The table below lists the mean nearest-neighbour distance and surface energy of 9 films that contain oxygen. I calculated all values with MACE-MPA-0 in MACE.

| crystal | crystal structure | film | mean nearest-neighbour distance (Å) | surface energy (J/m²) |
|---|---|---|---|---|
| TiVO4(010) | Pc | 9.1 Å | 1.85 | 0.63 |
| MgO(10-10) | P6_3/mmc | 18.3 Å | 2.01 | 1.02 |
| La2SO6(001) | C2/c | 11.9 Å | 1.87 | 0.89 |
| MgPtO2(11-20) | R-3m | 5.9 Å | 1.94 | 0.89 |
| GeO2(110) | rutile | 15.7 Å | 1.88 | 0.96 |
| SiO2(001) | rutile | 9.4 Å | 1.73 | 2.63 |
| AlGaO3(100) | C2/m | 11.8 Å | 1.86 | 0.63 |
| CaLi2GeO4(100) | I-42m | 5.1 Å | 1.89 | 0.89 |
| CuPtO2(110) | Pmna | 9.9 Å | 1.94 | 1.06 |

I find no clear connection between mean nearest-neighbour distance and surface energy among these crystals. The mean nearest-neighbour distance ranges from 1.73 Å for SiO2(001) up to 2.01 Å for MgO(10-10).